Below are the density and volume per atom of 12 crystals of two elements. None of these numbers are measured. They come from PBE calculations done in the unnamed code. The mean atomic mass in the table is not a calculated result. It follows directly from the formula.

\begin{tabular}{lrrr}
\hline
crystal & density (g/cm³) & mean atomic mass (u) & volume per atom (Å³) \\
\hline
FePt (P4/mmm) & 14.85 & 125 & 14.0 \\
Pd2Re (rutile) & 10.70 & 133 & 20.6 \\
RhMo5 (P-62m) & 10.35 & 97 & 15.6 \\
GaCo (CsCl type) & 8.92 & 64 & 12.0 \\
SnTe (Fd-3m) & 7.13 & 123 & 28.7 \\
Zn6O (P-31c) & 6.73 & 58 & 14.4 \\
Zr4Si3 (C2/m) & 5.17 & 64 & 20.6 \\
Sb2Se3 (R-3c) & 5.10 & 96 & 31.3 \\
Be2Sb (Immm) & 4.69 & 47 & 16.5 \\
SnSe2 (I-42d) & 4.45 & 92 & 34.4 \\
B2C (P4/mmm) & 2.67 & 11 & 7.0 \\
CaF (zinc blende) & 2.21 & 30 & 22.1 \\
\hline
\end{tabular}

The highest density in the table belongs to FePt (14.85 g/cm³), and the lowest to CaF (2.21 g/cm³). In most cases, a crystal whose mean atomic mass is higher also has a density that is higher.

SnSe2 goes against this. Its mean atomic mass is higher than that of Zn6O (92 u against 58 u), yet its density is lower (4.45 g/cm³ against 6.73 g/cm³). The volume per atom explains why SnSe2 is less dense than Zn6O despite its heavier atoms. In SnSe2 it is 34.4 Å³, in Zn6O it is 14.4 Å³, and density is mean atomic mass divided by that volume. The mean atomic mass is almost identical for RhMo5 (97 u) and Sb2Se3 (96 u), while the density is quite different: 10.35 g/cm³ against 5.10 g/cm³.